### A table of films with (010) faces with their surface energy, density of states near the Fermi level and work function

Below are 9 films with (010) faces. Their surface energy, density of states near the Fermi level and work function come from PBE calculations carried out in Quantum ESPRESSO.

```
crystal       crystal structure    film  surface energy (J/m²)  DOS within 0.2 eV of the Fermi level (states/eV per atom)  work function (eV)
VBiN2F2(010)               Cmmm  11.3 Å                    0.2                                                      0.544                 4.9
MgCu2O3(010)               Pmmn  19.0 Å                    1.2                                                      0.387                 5.4
W2Mo(010)                  Fmmm   4.5 Å                    3.0                                                      0.988                 4.5
Ta3CN2(010)                Ama2   4.5 Å                    3.4                                                      0.899                 4.6
Hf2TiN3(010)               Immm   8.9 Å                    1.4                                                      0.513                 2.3
PdSe2(010)                 Pa-3   9.4 Å                    0.2                                                      0.414                 4.9
ZrTiSi2(010)             P2_1/m   7.4 Å                    1.8                                                      0.605                 3.7
Co4Pd(010)                 Immm   7.1 Å                    2.2                                                      1.223                 4.6
Ru2SbP(010)              Pmn2_1  19.4 Å                    1.3                                                      0.706                 4.4
```

A higher surface energy tends to go with a higher density of states near the Fermi level in this table. The tendency does not hold for Ta3CN2(010) and Co4Pd(010). Although Ta3CN2(010) has the higher surface energy, 3.4 J/m² compared with 2.2 J/m², its density of states near the Fermi level of 0.899 states/eV per atom is lower than the 1.223 states/eV per atom of Co4Pd(010).